Table of elastic constant C33 and elastic constant C13 for crystals of space group R3m that contain carbon

This table covers 10 crystals of space group R3m that contain carbon. Its columns hold the elastic constant C33 and elastic constant C13, which we obtain from PET-OMat-S calculations in UPET. Unlike the other columns, the mean atomic mass is not a calculated result but follows from the formula.

| crystal | mean atomic mass (u) | C33 (GPa) | C13 (GPa) |
|---|---|---|---|
| K4ZnSeC | 45 | 38 | 7.03 |
| In2CS | 68 | 112 | 27.75 |
| Si2Ge3Sn2C | 65 | 139 | 40.27 |
| Si9C | 26 | 214 | 49.55 |
| NbCrSiC | 46 | 268 | 141.13 |
| CrMoCN | 43 | 311 | 184.13 |
| GeSnC3 | 45 | 363 | 66.94 |
| Nb4WCN4 | 62 | 388 | 241.20 |
| Si3GePbC5 | 42 | 407 | 54.56 |
| TiNb3C2N2 | 47 | 458 | 183.81 |

Nb4WCN4 has the highest elastic constant C13 in the table, 241.20 GPa, and K4ZnSeC has the lowest elastic constant C13, 7.03 GPa. The elastic constant C13 and the elastic constant C33 mostly go up together in this table.

The tendency fails for CrMoCN against Si3GePbC5: the elastic constant C13 of CrMoCN is higher (184.13 GPa versus 54.56 GPa), and still its elastic constant C33 is lower (311 GPa versus 407 GPa). On average, the elastic constant C13 is 203.05 GPa for the 3 crystals that contain nitrogen and 55.32 GPa for the others.